## Summary of computed formation energy, mean nearest-neighbour distance and Poisson's ratio for crystals of space group R3m

The following table contains the calculated formation energy, mean nearest-neighbour distance and Poisson's ratio for 9 crystals of space group R3m. All values were obtained with PET-OMat-S in UPET.

| crystal | formation energy (eV/atom) | mean nearest-neighbour distance (Å) | Poisson's ratio |
|---|---|---|---|
| AuSnTeSe | −0.1623 | 2.89 | 0.39 |
| Al3Ga4Sb7 | −0.1436 | 2.69 | 0.25 |
| BaNiCu2 | −0.0223 | 2.60 | 0.32 |
| Mn2NiAgSb2 | 0.0162 | 2.59 | 0.36 |
| MgZn4Te2Se3 | −0.6975 | 2.53 | 0.31 |
| CoCuTeSe | 0.0015 | 2.52 | 0.39 |
| Co3NiRu | 0.1148 | 2.50 | 0.28 |
| LiFe3Co3Si4 | −0.3828 | 2.35 | 0.30 |
| TaVWC2 | −0.4118 | 2.12 | 0.28 |

The highest formation energy in the set belonged to Co3NiRu, at 0.1148 eV/atom, while MgZn4Te2Se3 had the lowest formation energy, at −0.6975 eV/atom. In this set of crystals, the Poisson's ratio varied without any apparent dependence on the formation energy. The 3 crystals that contain nickel had a mean formation energy of 0.0362 eV/atom, compared with −0.2994 eV/atom for the remainder.